**Computed values of distance to the site's neighbours and change in volume per atom for silicon-doped crystals that contain oxygen**

For 13 silicon-doped crystals that contain oxygen, the table gives the distance to the site's neighbours and change in volume per atom as calculated with r2SCAN in VASP 6.6.1.

```
crystal,crystal structure,defect,mean distance to neighbours (Å),change in volume (%)
SnO2,P4_2/mnm,"Si-doped, cell of 24 atoms",2.22,6.2
BPO4,I-4,"Si-doped, cell of 48 atoms",1.66,4.7
KPTeH2O3,Cm,"Si-doped, cell of 32 atoms",1.64,1.3
Mg2Al3GaO8,Cm,"Si-doped, cell of 28 atoms",1.90,1.3
GaBO3,R-3c,"Si-doped, cell of 40 atoms",1.83,0.4
GaInO3,R3c,"Si-doped, cell of 40 atoms",1.84,-0.1
Sc2GaInO6,R3,"Si-doped, cell of 40 atoms",1.84,-0.2
AlGaCu2O4,P-3m1,"Si-doped, cell of 32 atoms",1.82,-0.9
TaAlO4,Cmmm,"Si-doped, cell of 24 atoms",1.81,-1.7
In2O3,R-3c,"Si-doped, cell of 30 atoms",1.87,-2.7
IrO2,P4_2/mnm,"Si-doped, cell of 24 atoms",1.83,-3.2
MgAlInO4,Imma,"Si-doped, cell of 28 atoms",1.82,-3.4
GaPbBO4,Pnma,"Si-doped, cell of 28 atoms",1.82,-5.4
```

The change in volume per atom ranges from -5.4 % for Si-doped GaPbBO4 to 6.2 % for Si-doped SnO2. No tendency connects the distance to the site's neighbours with the change in volume per atom among these crystals. Similar distances to the site's neighbours, 1.84 Å and 1.82 Å, go with clearly different changes in volume per atom in Si-doped Sc2GaInO6 and Si-doped GaPbBO4: -0.2 % and -5.4 %.